### Computed defect formation energy and maximum gap near the Fermi level of oxygen vacancies

We calculated defect formation energy and maximum gap near the Fermi level for 7 oxygen vacancies. The method was PBE. The program was Quantum ESPRESSO 7.5. The results are listed below.

```
crystal  crystal structure                                                                               defect  defect formation energy (eV)  max. gap near the Fermi level (eV)
Ga2O3                 C2/m                                            O vacancy (site 3 of 3), cell of 29 atoms                           1.2                                1.88
Sr2PdO3               Immm  O vacancy (next to 1 Pd), +3.6% biaxial strain in the (001) plane, cell of 29 atoms                           3.3                                0.20
GaInO3                C2/m                                            O vacancy (site 1 of 3), cell of 29 atoms                           3.7                                1.54
HfSnO4                Cmmm                                  O vacancy (next to 2 Hf and 1 Sn), cell of 23 atoms                           4.5                                2.12
Li6ZnO4           P4_2/nmc                                                          O vacancy, cell of 43 atoms                           5.2                                2.58
Si3SnO8               Cmmm                                           O vacancy (next to 3 Si), cell of 23 atoms                           5.9                                2.00
Al3GaO6                 R3                                            O vacancy (site 2 of 2), cell of 39 atoms                           6.4                                2.81
```

The maximum gap near the Fermi level ranges from 0.20 eV for the O vacancy in Sr2PdO3 to 2.81 eV for the O vacancy in Al3GaO6. The defect formation energies mostly follow the maximum gaps near the Fermi level. A crystal with a larger maximum gap near the Fermi level usually has a higher defect formation energy. The O vacancy in Ga2O3 and the O vacancy in Sr2PdO3 run against this tendency. The maximum gap near the Fermi level of the O vacancy in Ga2O3 is larger, at 1.88 eV against 0.20 eV. Yet its defect formation energy is lower, at 1.2 eV against 3.3 eV.

Each defect energy assumes exchange of atoms with the pure elements. No charged defects are considered.